We calculated the mean nearest-neighbour distance and formation energy of 13 crystals that contain aluminium with SevenNet-0, using SevenNet. The results are collected in the table. One column, the mean atomic mass, comes from the formula rather than from the calculations.

| crystal | structure | mean atomic mass (u) | mean nearest-neighbour distance (Å) | formation energy (eV/atom) |
|---|---|---|---|---|
| AlGa | Cm | 48.4 | 2.8498 | 0.03 |
| Ti3NbAl12 | Im-3m | 35.0 | 2.8045 | -0.47 |
| Al5Si | C2/m | 27.2 | 2.7928 | 0.06 |
| AlW3 | P2/m | 144.6 | 2.7065 | -0.07 |
| GaAlSb2 | P-4m2 | 85.1 | 2.6967 | -0.17 |
| AlCu3 | Cu3Au type | 54.4 | 2.6024 | -0.19 |
| Al3Ni | R-3m | 34.9 | 2.5629 | -0.26 |
| AlIn4SbP4 | Cm | 73.2 | 2.5319 | -0.24 |
| AlAuAsCl | R3m | 83.6 | 2.3382 | -0.42 |
| AlGa6N7 | C2/m | 38.8 | 2.0902 | -0.27 |
| Al2InN3 | C2/m | 35.1 | 2.0818 | -0.56 |
| TaAlO4 | Cmc2_1 | 45.3 | 1.8519 | -2.75 |
| AlBN2 | C2 | 16.5 | 1.5584 | -1.13 |

As a rule, the mean nearest-neighbour distance is larger where the formation energy is higher, though the rule is not strict. Compare AlCu3 with Ti3NbAl12. The formation energy of AlCu3 is higher (-0.19 eV/atom against -0.47 eV/atom), while its mean nearest-neighbour distance is smaller (2.6024 Å against 2.8045 Å), contrary to the tendency. The largest mean nearest-neighbour distance in the table belongs to AlGa, at 2.8498 Å. The smallest belongs to AlBN2, at 1.5584 Å.